For 9 crystals of four elements, the Poisson's ratio and formation energy were calculated with PBEsol, using VASP 6.6.1, and are collected in the table.

```
crystal             Poisson's ratio  formation energy (eV/atom)
BaCaC2O6 (R-3m)               0.357                       -2.34
Mg2Zn2CdTe5 (Imm2)            0.335                       -0.55
RbMgBO3 (P6_3/mmc)            0.290                       -2.36
Al2GaInSb4 (Pm)               0.278                       -0.08
Sr2HfPbO6 (P4/mmm)            0.272                       -2.58
Sc2Ga2InN5 (C2/m)             0.262                       -0.82
YAl2InN4 (C2/m)               0.250                       -0.98
Sn3TeSeS (Cm)                 0.249                       -0.39
Nb2VCN2 (Amm2)                0.242                       -0.97
```

The Poisson's ratio ranges from 0.242 for Nb2VCN2 to 0.357 for BaCaC2O6. The Poisson's ratio and the formation energy do not appear to be related in any clear way here. Averaged over the 3 crystals that contain nitrogen, the Poisson's ratio is 0.251. The remaining crystals average 0.297.